# Density, formation energy and volume per atom of crystals of space group I4/mcm

For 8 crystals of space group I4/mcm, we compute the density, formation energy and volume per atom with r2SCAN, using VASP, and collect the results in the table below.

| crystal | density (g/cm³) | formation energy (eV/atom) | volume per atom (Å³) |
|---|---|---|---|
| KN3 | 1.208 | 1.213 | 27.88 |
| NaN3 | 1.404 | 1.228 | 19.22 |
| RbN3 | 1.707 | 1.169 | 31.00 |
| CsN3 | 2.022 | 1.024 | 35.92 |
| SrTiO3 | 5.085 | −3.481 | 11.98 |
| CaRuO3 | 5.465 | −2.059 | 11.49 |
| SnPbO3 | 9.181 | −1.606 | 13.53 |
| Ta5SiB2 | 14.172 | −0.724 | 13.98 |

Most crystals follow one pattern here: the higher the formation energy, the lower the density. Ta5SiB2 does not follow this trend. Its formation energy is higher than that of SrTiO3 (−0.724 eV/atom against −3.481 eV/atom), but its density is higher (14.172 g/cm³ against 5.085 g/cm³). At 14.172 g/cm³, the density of Ta5SiB2 is the highest density in the table. The lowest density belongs to KN3, with 1.208 g/cm³. For the density, we find a mean of 1.585 g/cm³ among the 4 crystals that contain nitrogen and a mean of 8.476 g/cm³ among the others.